The 8 crystals of space group Immm that contain carbon in this table are compared by lattice parameter a, lattice parameter b, density of states near the Fermi level and density. The calculations used r2SCAN and were run in VASP.

```
crystal    a (Å)  b (Å)  DOS within 0.2 eV of the Fermi level (states/eV per atom)  density (g/cm³)
NbMo3SiC3   4.58   4.63                                                       0.65             7.73
ZrTa2C3     3.21   4.54                                                       0.28            11.57
Hf3Ti2C5    3.20   4.54                                                       0.12             9.91
ZrNb2CN2    3.20   4.52                                                       0.33             7.67
HfTa2C3     3.19   4.52                                                       0.26            13.86
Ta2Nb3C5    3.16   4.48                                                       0.33            10.38
TiTa2C3     3.13   4.43                                                       0.29            11.38
Ti4VCN4     2.99   4.22                                                       0.46             5.46
```

No crystal in the table exceeds the lattice parameter a of NbMo3SiC3, which is 4.58 Å, and none falls below that of Ti4VCN4, which is 2.99 Å. There is a general tendency for the lattice parameter b to be larger where the lattice parameter a is larger.